**Table of calculated minimum optical phonon frequency and lattice thermal conductivity at 300 K for crystals that contain sulfur**

The following table summarizes the minimum optical phonon frequency and lattice thermal conductivity at 300 K calculated for 10 crystals that contain sulfur, where every calculation used PBEsol in the unnamed code.

| crystal | structure | min. optical phonon at Γ (cm⁻¹) | lattice thermal conductivity at 300 K (W/(m K)) |
|---|---|---|---|
| AlAgSeS | I2_12_12_1 | 12.78 | 1 |
| Zn2Cd2TeS3 | P3m1 | 25.88 | 2 |
| Zn5CdSe2S4 | P3m1 | 31.32 | 9 |
| ZnCd3S4 | P3m1 | 35.02 | 8 |
| MgAg2SnS4 | I-42m | 43.72 | 1 |
| CdZnS2 | Pmn2_1 | 44.03 | 10 |
| CuPS | Pnma | 58.28 | 11 |
| Cu2ZnSnS4 | P-42m | 68.71 | 13 |
| ZnBeS2 | Pmc2_1 | 79.48 | 24 |
| Mg2SeS | I-42d | 86.02 | 10 |

A higher lattice thermal conductivity at 300 K is mostly found in crystals whose minimum optical phonon frequency is also higher. For MgAg2SnS4 and Zn5CdSe2S4 the tendency does not hold. With 43.72 cm⁻¹, the minimum optical phonon frequency of MgAg2SnS4 is higher than the 31.32 cm⁻¹ of Zn5CdSe2S4, yet its lattice thermal conductivity at 300 K, 1 W/(m K), is lower than 9 W/(m K). A further exception concerns Mg2SeS and Cu2ZnSnS4: although Mg2SeS has the higher minimum optical phonon frequency (86.02 cm⁻¹ against 68.71 cm⁻¹), its lattice thermal conductivity at 300 K of 10 W/(m K) is lower than the 13 W/(m K) found for Cu2ZnSnS4.